# Distance to the site's neighbours and change in volume per atom of gold-doped crystals

For 10 gold-doped crystals, the table gives the distance to the site's neighbours and change in volume per atom as PBEsol calculations in the unnamed code yield them.

```
crystal,crystal structure,defect,mean distance to neighbours (Å),change in volume (%)
SiC,zinc blende,"Au-doped, cell of 54 atoms",2.108,1.36
ZnS,P6_3mc,"Au-doped, cell of 48 atoms",2.426,0.46
In,I4/mmm,"Au-doped, cell of 32 atoms",3.205,-1.30
FeAl2O4,spinel,"Au-doped, cell of 28 atoms",2.146,2.86
Pd,fcc,"Au-doped, cell of 27 atoms",2.757,0.62
Ca3Ag3SbAs2,P-62m,"Au-doped, cell of 54 atoms",3.135,-0.09
La6MgAl,P4/mmm,"Au-doped, cell of 32 atoms",3.454,-1.38
CdTe,zinc blende,"Au-doped, cell of 32 atoms",2.705,-1.04
Al6CoNiCu2,P3m1,"Au-doped, cell of 30 atoms",2.655,1.57
HfCoNiSi2,C2/m,"Au-doped, cell of 30 atoms",2.393,2.38
```

Au-doped La6MgAl has the largest distance to the site's neighbours in the table, 3.454 Å, and Au-doped SiC the smallest, 2.108 Å. Crystals with a larger distance to the site's neighbours tend to have a smaller change in volume per atom. Compare Au-doped HfCoNiSi2 with Au-doped SiC: the distance to the site's neighbours of Au-doped HfCoNiSi2, 2.393 Å, exceeds that of Au-doped SiC, 2.108 Å, yet the change in volume per atom of Au-doped HfCoNiSi2, 2.38 %, is larger than the 1.36 % of Au-doped SiC.